### Comparing band gaps among crystals of space group Pmmn

Here we look at 8 crystals of space group Pmmn. Their band gaps, as listed below, are results of calculations with r2SCAN, performed in VASP. The crystal structures used here had previously been relaxed with rev-vdW-DF2. The mean atomic mass given in the table is not a result of the calculations. It follows directly from the chemical formula.

| crystal | band gap (eV) | mean atomic mass (u) |
|---|---|---|
| GaSBr | 1.754 | 60.6 |
| InBN2 | 0.873 | 38.4 |
| AlBN2 | 3.970 | 16.5 |
| CrSBr | 0.833 | 54.7 |
| BSbN2 | 0.000 | 40.1 |
| WMoTe4 | 0.877 | 131.7 |
| InPN2 | 0.000 | 43.5 |
| MoTeSe | 0.877 | 100.8 |

For the crystals listed, mean atomic mass and band gap appear to be unrelated.